Calculations with r2SCAN+rVV10, carried out in the unnamed plane-wave code, provide the band gap and effective electron mass of the 16 crystals that contain oxygen listed below. The geometries were taken from an earlier relaxation with r2SCAN. The mean atomic mass is included for reference. It is determined by the formula, not by the calculations.

```
crystal       structure  band gap (eV)  mean atomic mass (u)  electron mass (mₑ)
Si3Sn9O16          C222            1.5                    50               0.492
Sr2NiTeO6          C2/m            1.5                    46               1.332
LaMnAsO          P4/nmm            1.0                    71               8.411
Sc4Ga2Ge3O15         Cc            4.3                    32               0.464
LaMnPO           P4/nmm            1.0                    60               3.354
Ti2CoNiO6            R3            1.4                    31               2.695
Cr2GeO4F2          Pnma            2.4                    31               1.416
LaMnSbO          P4/nmm            0.7                    83               3.103
Y4PIO4             C2/m            0.6                    58               1.688
LaMnBiO          P4/nmm            0.6                   105               2.205
ScGa11Ge6O30         P1            3.4                    36               0.299
KHf2FeO6           Amm2            1.3                    55               5.302
TaVMoO8              Cm            1.4                    41               1.243
Sc7Ga5Ge6O30         P1            4.0                    33               0.415
Na2CoSnO4          C2/m            1.3                    36               0.518
Al2GeO4F2          Pnma            5.2                    25               0.447
```

The 5 crystals that contain germanium have a mean band gap of 3.9 eV, compared with 1.1 eV for the remaining crystals. A tendency is apparent: where the band gap is larger, the mean atomic mass is usually lower. This does not hold for ScGa11Ge6O30 and Ti2CoNiO6. The band gap is 3.4 eV for ScGa11Ge6O30 and 1.4 eV for Ti2CoNiO6, whereas the mean atomic mass is 36 u for ScGa11Ge6O30 and 31 u for Ti2CoNiO6, so that the mean atomic mass of ScGa11Ge6O30 is higher.